## Summary of net spin moment per atom and formation energy for crystals that contain magnesium

Using GPAW with PBE, we calculated the net spin moment per atom and formation energy of 16 crystals that contain magnesium. The table summarizes the values.

```
crystal     structure  net moment per atom (μB)  formation energy (eV/atom)
Mg2CrFe        P4/mmm                      0.00                        0.43
MgCo4Ge         P-6m2                      0.69                        0.14
MgFeCo2       Heusler                      1.21                        0.06
Mg2FeB6          C2/m                      0.24                       −0.09
MgCr4Se8          R3m                      0.78                       −0.58
MgMn2Se3         Cmcm                      0.00                       −0.67
MgCu5O6            Cm                      0.14                       −0.73
MgMnSe2         Fd-3m                      0.00                       −0.78
MgCdCu2O4          Pm                      0.25                       −1.02
Mg2Co3HgO6       P3m1                      0.52                       −1.21
MgZn3Cu2O6         R3                      0.17                       −1.23
MgCuO2           Ama2                      0.23                       −1.43
MgMo2P2O10         P1                      0.27                       −2.08
Mg4CoO5          Immm                      0.30                       −2.25
SrMgVO4          I4mm                      0.12                       −2.41
MgNiF4           Cmmm                      0.33                       −2.59
```

Taking the 4 crystals that contain cobalt as one group, their mean net spin moment per atom is 0.68 μB. The remaining crystals have a mean of 0.21 μB. There is no clear connection between the formation energy and the net spin moment per atom of these crystals.